Below are 12 films with (110) faces that contain nitrogen. Their ionisation energy, surface energy, electron affinity and mean nearest-neighbour distance were calculated using PBEsol as implemented in Quantum ESPRESSO 7.5.

| crystal | crystal structure | film | ionisation energy (eV) | surface energy (J/m²) | electron affinity (eV) | mean nearest-neighbour distance (Å) |
|---|---|---|---|---|---|---|
| InN(110) | zinc blende | 8.8 Å | 5.243 | 1.47 | 4.8 | 2.11 |
| YSc4N5(110) | I4/mmm | 4.6 Å | 3.002 | 1.18 | 2.8 | 2.13 |
| LaTaN2O(110) | Fmmm | 8.4 Å | 4.741 | 1.34 | 3.6 | 2.06 |
| ScN(110) | rock salt | 9.5 Å | 3.372 | 2.87 | 3.0 | 2.11 |
| ScInN2(110) | P4/mmm | 4.6 Å | 3.843 | 1.02 | 3.8 | 2.18 |
| Y2Sc3N5(110) | I4/mmm | 7.0 Å | 3.245 | 1.10 | 3.1 | 2.22 |
| YScN2(110) | P4/mmm | 7.0 Å | 3.174 | 1.09 | 3.1 | 2.25 |
| GaN(110) | zinc blende | 9.5 Å | 5.843 | 1.95 | 4.2 | 1.90 |
| Mg3BN3(110) | P4/mmm | 6.5 Å | 3.919 | 0.80 | 3.3 | 1.75 |
| BN(110) | zinc blende | 7.6 Å | 6.630 | 3.19 | 4.3 | 1.51 |
| ZrNF(110) | half-Heusler | 9.1 Å | 4.912 | 1.08 | 2.0 | 2.14 |
| Ca2AuN(110) | Cmcm | 6.8 Å | 2.571 | 1.08 | 2.5 | 2.38 |

The ionisation energy generally follows the electron affinity: where one is larger, the other is usually higher. Not every pair fits. Y2Sc3N5(110) has an electron affinity of 3.1 eV and ZrNF(110) one of 2.0 eV, yet the ionisation energy of Y2Sc3N5(110) (3.245 eV) is lower than that of ZrNF(110) (4.912 eV). Of these crystals, InN(110) has the largest electron affinity, at 4.8 eV, whilst ZrNF(110) has the smallest electron affinity, at 2.0 eV.